# Crystals of space group P4mm compared by density and volume per atom

The table below gives the density and volume per atom of 9 crystals of space group P4mm, calculated with MACE-MPA-0 in MACE. One column is not a result of the calculations at all: the mean atomic mass is given by the formula.

```
crystal,mean atomic mass (u),density (g/cm³),volume per atom (Å³)
LiTiO3,21,2.9,11.950
TaNbP2O10,35,4.7,12.505
KTaAl2O6,37,5.2,11.887
La2Zn4AsPC2,67,5.9,18.708
LiZnFe2As2,56,6.4,14.431
NaBiO2,66,6.6,16.633
Ti2CuAg,67,7.0,15.945
Ti2SnPb3O9,65,7.4,14.641
NiBiO3,63,8.6,12.150
```

A larger volume per atom usually goes with a higher mean atomic mass in this table. This is a tendency, and it has exceptions. LiTiO3 and KTaAl2O6 run against this: LiTiO3 has the larger volume per atom (11.950 Å³ against 11.887 Å³), yet its mean atomic mass is lower (21 u against 37 u). The volume per atom hardly differs between LiTiO3 (11.950 Å³) and NiBiO3 (12.150 Å³). The mean atomic mass, on the other hand, does: 21 u against 63 u. If we sort the table by volume per atom, La2Zn4AsPC2 comes out on top with 18.708 Å³ and KTaAl2O6 at the bottom with 11.887 Å³. Among the crystals that contain oxygen, of which there are 6, the volume per atom averages 13.294 Å³. The rest of the table averages 16.361 Å³.